# Results for defect formation energy and maximum shift of a host atom of point defects in crystals that contain palladium

In the table that follows, 17 point defects in crystals that contain palladium are listed together with their defect formation energy and maximum shift of a host atom, as calculated with PBE in VASP 6.6.1.

| crystal | crystal structure | defect | defect formation energy (eV) | max. shift of a host atom (Å) |
|---|---|---|---|---|
| Pd3Sn | Cu3Au type | Sn interstitial, cell of 33 atoms | 6.35 | 0.66 |
| Au3Pd | Cu3Au type | N interstitial, cell of 33 atoms | 3.51 | 0.18 |
| CuPdIr2B2 | Cc | Cu-on-B antisite (next to 1 Cu, 4 Ir and 2 Pd), cell of 24 atoms | 3.39 | 0.32 |
| Al3Pd2 | P-3m1 | B interstitial, cell of 31 atoms | 2.50 | 0.29 |
| PdAs2 | Pa-3 | Pd vacancy, cell of 23 atoms | 2.30 | 0.15 |
| HfPd2 | I4/mmm | Hf vacancy, +2.4% biaxial strain in the (001) plane, cell of 26 atoms | 2.05 | 0.32 |
| MnPdAs | P-62m | Mn-on-As antisite (next to 6 Mn and 3 Pd), cell of 27 atoms | 2.00 | 0.79 |
| TaNbPdS6 | – | Pd-on-S antisite (site 1 of 6), sheet, cell of 27 atoms | 1.93 | 0.10 |
| SrPd2 | cubic Laves | N interstitial, cell of 25 atoms | 1.43 | 0.30 |
| PdRuSi4 | R-3m | Si vacancy (10-fold site), cell of 23 atoms | 1.28 | 0.17 |
| CuPd | CsCl type | Pd-on-Cu antisite, cell of 32 atoms | 0.80 | 0.06 |
| PdPt3Si4 | Pm | Si vacancy (site 2 of 4), cell of 31 atoms | 0.53 | 0.11 |
| FePd | R-3m | Fe-on-Pd antisite, cell of 32 atoms | 0.24 | 0.05 |
| FeCoPd | I4mm | Fe-on-Pd antisite, cell of 27 atoms | 0.23 | 0.08 |
| CoPd3 | Cu3Au type | Co-on-Pd antisite, cell of 32 atoms | 0.13 | 0.05 |
| PdPt2 | CdI2 type | Pd-on-Pt antisite, cell of 27 atoms | -0.06 | 0.01 |
| LiPd2Sb | Heusler | Li-on-Pd antisite, cell of 32 atoms | -0.12 | 0.03 |

At one end of the range lies the Sn interstitial in Pd3Sn, with a defect formation energy of 6.35 eV, and at the other end lies the Li-on-Pd antisite in LiPd2Sb, with a defect formation energy of -0.12 eV. A tendency is seen for the maximum shift of a host atom to increase with the defect formation energy: crystals with a higher defect formation energy mostly show a larger maximum shift of a host atom. An exception is provided by the N interstitial in Au3Pd and the Mn-on-As antisite in MnPdAs. The defect formation energy is higher for the N interstitial in Au3Pd, at 3.51 eV compared with 2.00 eV, yet the maximum shift of a host atom of the N interstitial in Au3Pd is smaller, at 0.18 Å compared with 0.79 Å. Only neutral defects are considered, and the atoms added or removed are exchanged with the pure elements.